Crystals of two elements compared by minimum direct gap and mean nearest-neighbour distance

The minimum direct gap and mean nearest-neighbour distance shown here were calculated for 14 crystals of two elements with CP2K at the PBEsol level.

```json
[
  {"crystal": "Mg3P2", "structure": "P-3m1", "minimum direct gap (eV)": 1.4, "mean nearest-neighbour distance (Å)": 2.6024},
  {"crystal": "SiO2", "structure": "Pnma", "minimum direct gap (eV)": 5.9, "mean nearest-neighbour distance (Å)": 1.6636},
  {"crystal": "Na2Se", "structure": "P6_3/mmc", "minimum direct gap (eV)": 0.9, "mean nearest-neighbour distance (Å)": 2.9784},
  {"crystal": "TiO2", "structure": "rutile", "minimum direct gap (eV)": 1.8, "mean nearest-neighbour distance (Å)": 1.9475},
  {"crystal": "AlSb", "structure": "wurtzite", "minimum direct gap (eV)": 0.9, "mean nearest-neighbour distance (Å)": 2.6929},
  {"crystal": "Si3N4", "structure": "I-43d", "minimum direct gap (eV)": 4.1, "mean nearest-neighbour distance (Å)": 1.7537},
  {"crystal": "ZnS2", "structure": "Pa-3", "minimum direct gap (eV)": 1.4, "mean nearest-neighbour distance (Å)": 2.2219},
  {"crystal": "SiO2", "structure": "Pa-3", "minimum direct gap (eV)": 4.0, "mean nearest-neighbour distance (Å)": 1.8268},
  {"crystal": "SnC", "structure": "wurtzite", "minimum direct gap (eV)": 1.3, "mean nearest-neighbour distance (Å)": 2.2039},
  {"crystal": "TlS", "structure": "I4/mcm", "minimum direct gap (eV)": 0.7, "mean nearest-neighbour distance (Å)": 2.7652},
  {"crystal": "InP", "structure": "wurtzite", "minimum direct gap (eV)": 0.5, "mean nearest-neighbour distance (Å)": 2.5552},
  {"crystal": "GeO2", "structure": "P3_121", "minimum direct gap (eV)": 3.1, "mean nearest-neighbour distance (Å)": 1.7700},
  {"crystal": "InF3", "structure": "R-3c", "minimum direct gap (eV)": 3.9, "mean nearest-neighbour distance (Å)": 2.0985},
  {"crystal": "ZnTe", "structure": "P6_422", "minimum direct gap (eV)": 0.4, "mean nearest-neighbour distance (Å)": 2.6873}
]
```

Na2Se has the largest mean nearest-neighbour distance in the table (2.9784 Å), and SiO2 (Pnma) has the smallest mean nearest-neighbour distance (1.6636 Å). Crystals with larger mean nearest-neighbour distances mostly have smaller minimum direct gaps.

Na2Se and ZnTe go against this. Na2Se has the larger mean nearest-neighbour distance (2.9784 Å against 2.6873 Å), yet its minimum direct gap, 0.9 eV, is larger than that of ZnTe, 0.4 eV. The tendency likewise fails for AlSb and InP. With 2.6929 Å against 2.5552 Å, AlSb has the larger mean nearest-neighbour distance, while its minimum direct gap (0.9 eV) is larger than that of InP (0.5 eV).